# Minimum direct gaps of crystals that contain titanium: calculated values

This exercise uses calculated data for 11 crystals that contain titanium. The table gives minimum direct gaps, obtained with PBEsol in GPAW. Before these calculations, all structures had been relaxed with LDA. Note on the mass column: it comes from the formula alone, not from the calculations.

| crystal | mean atomic mass (u) | minimum direct gap (eV) |
|---|---|---|
| Mg2TiGeO6 (R3) | 26.5 | 3.44 |
| Ti3SiC4 (P-43m) | 27.5 | 0.68 |
| Ti3SnO8 (C2/m) | 32.5 | 1.74 |
| ZrTiO4 (I-4m2) | 33.8 | 2.46 |
| ZrTiO4 (Cmmm) | 33.8 | 2.36 |
| Ba2SrTi3O9 (P4mm) | 43.3 | 2.10 |
| Sr2TiSnO6 (P4mm) | 43.8 | 3.35 |
| TiPbO4 (Cmmm) | 53.2 | 0.93 |
| Ba2TiSnO6 (Fm-3m) | 53.7 | 3.23 |
| Ba4TiSnO8 (C2/m) | 60.3 | 2.98 |
| HfTi2Pb3O9 (Cmmm) | 69.3 | 2.05 |

The minimum direct gap ranges from 0.68 eV for Ti3SiC4 to 3.44 eV for Mg2TiGeO6. So Mg2TiGeO6 has the largest value, and Ti3SiC4 has the smallest. Does the minimum direct gap follow the mean atomic mass? For these crystals, no clear pattern emerges. Compare TiPbO4 and Ba2TiSnO6. Their mean atomic masses are nearly equal, 53.2 u and 53.7 u. Their minimum direct gaps differ clearly, 0.93 eV against 3.23 eV.